The shear modulus, Poisson's ratio, Debye temperature and mean nearest-neighbour distance in this table came from LDA calculations run in SIESTA 5.4.2, one for each of the 6 crystals of space group R3 that contain oxygen.

| crystal | shear modulus (GPa) | Poisson's ratio | elastic Debye temperature (K) | mean nearest-neighbour distance (Å) |
|---|---|---|---|---|
| In3BiO6 | 54.16 | 0.3419 | 365 | 2.154 |
| LiTaNbAgO6 | 65.99 | 0.3106 | 450 | 1.972 |
| MgZnSn2O6 | 72.46 | 0.3144 | 506 | 2.023 |
| NaLiTaNbO6 | 78.78 | 0.2553 | 537 | 1.964 |
| Li2TaNbO6 | 85.16 | 0.2376 | 562 | 1.921 |
| AlGa2InO6 | 99.23 | 0.2956 | 613 | 1.925 |

Of all the crystals, AlGa2InO6 had the highest Debye temperature, 613 K, and In3BiO6 had the lowest Debye temperature, 365 K. Every crystal held the same place in the order by shear modulus as in the order by Debye temperature.